**Films with (111) faces: ionisation energy and minimum direct gap**

The table lists ionisation energy and minimum direct gap for 9 films with (111) faces. All values were calculated with PBE0@PBE in GPAW. The crystal structures were relaxed beforehand with PBEsol.

```
crystal	crystal structure	film	ionisation energy (eV)	minimum direct gap (eV)
SrF2(111)	fluorite	10.0 Å	9.912	9.2
Si3F(111)	–	9 Å, H-capped, F at the surface	7.233	2.7
Si3Br(111)	–	9 Å, H-capped, Br at the surface	6.020	2.9
Li2Se(111)	antifluorite	3.4 Å	5.727	4.6
Si(111)	diamond	6.3 Å, H-capped	5.621	3.4
Si3H(111)	–	9 Å, H-capped, H at the surface	5.498	3.2
Mg4Be2Ge3(111)	–	11 Å, Be at the surface	5.444	1.7
Ca2OsH6(111)	Fm-3m	16.5 Å	5.102	4.7
C(111)	diamond	10.3 Å, H-capped	4.503	4.1
```

Minimum direct gap does not follow ionisation energy in any clear way here. At the top of the range in ionisation energy stands SrF2(111) with 9.912 eV. At the bottom stands C(111) with 4.503 eV.